Computed distance to the site's neighbours, maximum atomic spin moment and change in volume per atom for point defects in crystals that contain cobalt

Using the unnamed code, the distance to the site's neighbours, maximum atomic spin moment and change in volume per atom were calculated at the PBEsol level for 13 point defects in crystals that contain cobalt, and the values are summarised in the following table.

```
crystal    crystal structure                      defect  mean distance to neighbours (Å)  max. spin moment of an atom (μB)  change in volume (%)
Co5Ir5Ru2               P3m1                      20% Pt                           2.6444                             1.825                  0.92
CoCu3                   Cmcm                    8.33% Au                           2.5932                             1.616                  3.74
Co9Pd5                  P3m1                     3.7% Fe                           2.5610                             2.660                  0.06
MnCoGe2               P6/mmm  Pd-doped, cell of 36 atoms                           2.5458                             1.848                  1.63
Co5Cu                 Pmn2_1                      10% Fe                           2.4750                             2.435                  0.62
Co3Ni4Cu3               P3m1                    16.7% Fe                           2.4613                             2.384                  0.27
CoSi               CsCl type  Ga-doped, cell of 32 atoms                           2.4596                             0.565                  0.49
GaFeCo2              Heusler  Al-doped, cell of 32 atoms                           2.4364                             2.781                 -0.06
Co3NiB2                 Cmmm  Fe-doped, cell of 36 atoms                           2.4355                             1.898                  0.17
TaCo4Ir                F-43m  Zn-doped, cell of 24 atoms                           2.3598                             1.299                  0.61
EuMnCoAs2              I-4m2                      25% Ge                           2.3242                             6.641                 -0.41
Co2B                  I4/mcm                       25% P                           2.1806                             0.821                  5.41
CoPtO2                  R-3m                      25% Ni                           1.9304                             0.922                  0.94
```

Crystals with a larger maximum atomic spin moment generally have a smaller change in volume per atom. This tendency is not without exceptions. Pd-doped MnCoGe2 has a larger maximum atomic spin moment than Ga-doped CoSi (1.848 μB against 0.565 μB), yet its change in volume per atom is larger (1.63 % against 0.49 %). EuMnCoAs2 with 25% Ge shows the largest maximum atomic spin moment (6.641 μB) and Ga-doped CoSi the smallest (0.565 μB).